**Table of calculated effective hole mass, effective electron mass and volume per atom for crystals of space group Cm**

Calculations with VASP at the r2SCAN level yielded the effective hole mass, effective electron mass and volume per atom reported below for 9 crystals of space group Cm.

```
crystal       hole mass (mₑ)  electron mass (mₑ)  volume per atom (Å³)
Al3In3As5P             0.236                0.10                  25.0
Cd4TeSe2S              0.276                0.11                  29.5
Al6Sb5As               0.220                0.18                  28.4
MgZn6CdO8              0.760                0.20                  12.4
AlGaSbP                0.255                0.23                  24.5
Y2GaIn3N6              1.512                0.24                  15.7
ScAl2Ga2InN6           1.461                0.25                  12.2
Zr2HfTiO8              3.403                1.06                  13.5
Ta4Nb2O15              2.013                1.81                  12.9
```

Of all entries, Cd4TeSe2S shows the largest volume per atom, 29.5 Å³, and ScAl2Ga2InN6 the smallest, 12.2 Å³. Across the table, the effective electron mass generally runs opposite to the volume per atom: where the volume per atom is larger, the effective electron mass is usually smaller. This trend does not hold for every pair, however. Of Y2GaIn3N6 and MgZn6CdO8, Y2GaIn3N6 has the larger volume per atom (15.7 Å³ against 12.4 Å³), yet its effective electron mass (0.24 mₑ) is larger than that of MgZn6CdO8 (0.20 mₑ). Averaged over the 3 crystals that contain oxygen, the volume per atom is 12.9 Å³, compared with 22.6 Å³ for the others.